The table below lists Debye temperature, Young's modulus, formation energy and longitudinal speed of sound for 9 crystals that contain indium. All values are calculated, using SevenNet-0 in SevenNet.

\begin{tabular}{lrrrrr}
\hline
crystal & structure & elastic Debye temperature (K) & Young's modulus (GPa) & formation energy (eV/atom) & longitudinal speed of sound (km/s) \\
\hline
AlGaInSb3 & P3m1 & 177 & 38 & -0.1387 & 3.5 \\
In4As3P & Amm2 & 207 & 49 & -0.2234 & 3.7 \\
GaIn2BAs4 & Pm & 221 & 52 & -0.0320 & 3.8 \\
In6IrSi2O8 & Fm-3m & 244 & 61 & -1.6235 & 4.2 \\
InFeCo2 & Heusler & 311 & 121 & 0.0441 & 5.3 \\
Sc2Al3InCu3O12 & Cm & 416 & 101 & -2.2073 & 6.7 \\
Y3In2N5 & Immm & 473 & 203 & -0.9623 & 6.3 \\
Sc2AlGa3In2O12 & R3 & 516 & 176 & -2.3269 & 6.7 \\
Mg3Sc2Al3InO12 & Cm & 606 & 169 & -2.8934 & 7.9 \\
\hline
\end{tabular}

Crystals with a higher longitudinal speed of sound mostly have a lower formation energy. It's a tendency, not a rule. Compare InFeCo2 with In4As3P. InFeCo2 has a higher longitudinal speed of sound (5.3 km/s against 3.7 km/s). Its formation energy, though, is higher: 0.0441 eV/atom against -0.2234 eV/atom.